**The longitudinal speed of sound and formation energy of crystals of space group C2/m from calculation**

The table below lists the longitudinal speed of sound and formation energy of 13 crystals of space group C2/m, all calculated with PET-OMat-S in UPET.

```
crystal	longitudinal speed of sound (km/s)	formation energy (eV/atom)
MgMnS2	6.0	-0.950
Zr2Hf2CN3	6.5	-1.643
Sc4AlInN6	8.4	-1.406
Sc3AlInN5	8.4	-1.309
Pb7Te2S5	3.2	-0.488
Ge3Pb	3.5	0.181
VCrB2	9.7	-0.688
Mg6TeSe5	5.0	-1.148
Pb2SeS	3.3	-0.554
FeNi4Pd2	5.4	0.008
TiMo2SnS8	4.2	-0.663
Zr2HfCN2	6.9	-1.572
Nb5Te2S2	5.0	-0.642
```

The formation energy ranges from -1.643 eV/atom for Zr2Hf2CN3 up to 0.181 eV/atom for Ge3Pb. If you sort the table by formation energy, you will find that a higher formation energy generally means a lower longitudinal speed of sound. One exception is worth pointing out: VCrB2 has a higher formation energy than Zr2Hf2CN3 (-0.688 eV/atom against -1.643 eV/atom), but its longitudinal speed of sound is higher, 9.7 km/s compared with 6.5 km/s. Taking the mean formation energy of the 4 crystals that contain nitrogen gives -1.482 eV/atom, and the same mean for all the others gives -0.549 eV/atom.